Computed mean nearest-neighbour distance, band gap and surface energy of films that contain indium

Calculated values (PBEsol, VASP 6.6.1) of the mean nearest-neighbour distance, band gap and surface energy are listed for 16 films that contain indium.

| crystal | crystal structure | film | mean nearest-neighbour distance (Å) | band gap (eV) | surface energy (J/m²) |
|---|---|---|---|---|---|
| Sc3InN4(010) | C2/m | 6.4 Å | 2.081 | 1.017 | 2.38 |
| ScInN2(010) | C2/m | 8.1 Å | 2.174 | 0.000 | 2.28 |
| GaInN2(11-20) | R-3m | 6.3 Å | 2.012 | 0.000 | 1.44 |
| ScInO3(11-20) | R3m | 5.1 Å | 1.993 | 1.939 | 1.26 |
| CaIn(100) | I4/mmm | 10.9 Å | 3.177 | 0.000 | 0.93 |
| Al2Ga2InP5(100) | I-4m2 | 5.9 Å | 2.370 | 0.145 | 0.93 |
| AlInAsP(010) | Pm | 6.1 Å | 2.429 | 0.385 | 0.76 |
| Ba3In2O6(101) | I4/mmm | 4.1 Å | 2.227 | 1.242 | 0.71 |
| Al2In3P5(11-20) | R3m | 4.0 Å | 2.392 | 1.894 | 0.62 |
| GaIn2As3(010) | Cc | 19.0 Å | 2.508 | 0.453 | 0.60 |
| AlGaInSb3(11-20) | P3m1 | 6.7 Å | 2.684 | 0.000 | 0.53 |
| InSn(010) | C2/m | 8.2 Å | 3.172 | 0.000 | 0.50 |
| InTe(100) | C2/m | 11.5 Å | 2.946 | 0.000 | 0.46 |
| Ga2InSb3(11-20) | P3m1 | 4.4 Å | 2.642 | 0.981 | 0.41 |
| GaInBiSb(11-20) | R3m | 4.5 Å | 2.697 | 0.875 | 0.33 |
| InI(010) | Cmcm | 18.7 Å | 3.197 | 1.173 | 0.14 |

Range of the surface energy: from 0.14 J/m² for InI(010) to 2.38 J/m² for Sc3InN4(010). In most cases, the crystal with the larger mean nearest-neighbour distance has the lower surface energy. An exception: the mean nearest-neighbour distance of CaIn(100) is larger than that of Ga2InSb3(11-20) (3.177 Å against 2.642 Å), but its surface energy is higher (0.93 J/m² against 0.41 J/m²). Average surface energy of the 3 crystals that contain nitrogen: 2.03 J/m². Of the others: 0.63 J/m².